This table holds calculated elastic constant C11, Young's modulus and minimum optical phonon frequency for 11 crystals that contain scandium. The method was MACE-MPA-0, and the program was MACE 0.3.16.

| crystal | C11 (GPa) | Young's modulus (GPa) | min. optical phonon at Γ (cm⁻¹) |
|---|---|---|---|
| ScNiP (half-Heusler) | 214.8 | 174.72 | 257.18 |
| LuScAl2O6 (R3) | 327.6 | 232.40 | 161.74 |
| MgScGaO4 (R3m) | 241.6 | 167.27 | 113.54 |
| CaScSi (P4/nmm) | 88.2 | 72.15 | 111.18 |
| YSc2InN4 (P4mm) | 358.3 | 282.32 | 109.56 |
| ScAlGa2N4 (R3m) | 422.9 | 296.80 | 99.29 |
| ScPdSi (P-62m) | 199.9 | 168.30 | 98.07 |
| Sc2Ga5InN8 (P-42m) | 179.8 | 154.89 | 97.63 |
| Sc6Al2O (Fm-3m) | 110.8 | 111.32 | 73.58 |
| ScGaCu2S4 (I-42m) | 88.5 | 53.67 | 66.20 |
| LaSc3B (Pm-3m) | 105.3 | 87.71 | −64.12 |

Top of the range in elastic constant C11: ScAlGa2N4, 422.9 GPa. Bottom: CaScSi, 88.2 GPa. In most cases, where the Young's modulus is higher, the elastic constant C11 is higher. ScNiP goes against this. Its Young's modulus is higher than that of MgScGaO4 (174.72 GPa against 167.27 GPa). Yet its elastic constant C11 is lower (214.8 GPa against 241.6 GPa). Among the 3 crystals that contain nitrogen, the mean elastic constant C11 is 320.3 GPa. Among the others it is 172.1 GPa. A negative frequency in this table stands for an imaginary frequency. An imaginary frequency means that the structure is not stable in this form. Calculations of this kind do not show whether all of these crystals can be made. Some of them exist only on paper.